## On the minimum direct gap, electron affinity and ionisation energy of films with (111) faces

The following table holds calculated minimum direct gap, electron affinity and ionisation energy for 10 films with (111) faces. The calculations used PBEsol and were run in Quantum ESPRESSO 7.5.

| crystal | crystal structure | film | minimum direct gap (eV) | electron affinity (eV) | ionisation energy (eV) |
|---|---|---|---|---|---|
| Ge4Cl(111) | – | 13 Å, H-capped, Cl at the surface | 0.2 | 5.67 | 5.9 |
| Ge3Br(111) | – | 10 Å, H-capped, Br at the surface | 0.2 | 5.21 | 5.4 |
| CdF2(111) | fluorite | 12.5 Å | 3.3 | 5.18 | 8.3 |
| Sn(111) | diamond | 7.5 Å, H-capped | 0.3 | 4.36 | 4.7 |
| Ge(111) | diamond | 9.9 Å, H-capped | 0.4 | 4.05 | 4.5 |
| Si(111) | diamond | 9.5 Å, H-capped | 1.8 | 3.79 | 4.8 |
| Mg3P2(111) | Pn-3m | 3.5 Å | 1.2 | 3.03 | 4.2 |
| CaICl(111) | – | 8 Å, I at the surface | 4.4 | 2.89 | 7.1 |
| Ca2OsH6(111) | Fm-3m | 12.4 Å | 2.7 | 1.20 | 3.9 |
| C(111) | diamond | 4.1 Å, H-capped | 3.0 | 1.06 | 4.1 |

The largest electron affinity in the table belongs to Ge4Cl(111), the smallest electron affinity to C(111). As a tendency, the minimum direct gap is smaller in those crystals whose electron affinity is larger. CdF2(111) and Mg3P2(111) go against this tendency: CdF2(111) has the larger electron affinity of the two (5.18 eV against 3.03 eV), yet its minimum direct gap, 3.3 eV, is larger than that of Mg3P2(111), 1.2 eV.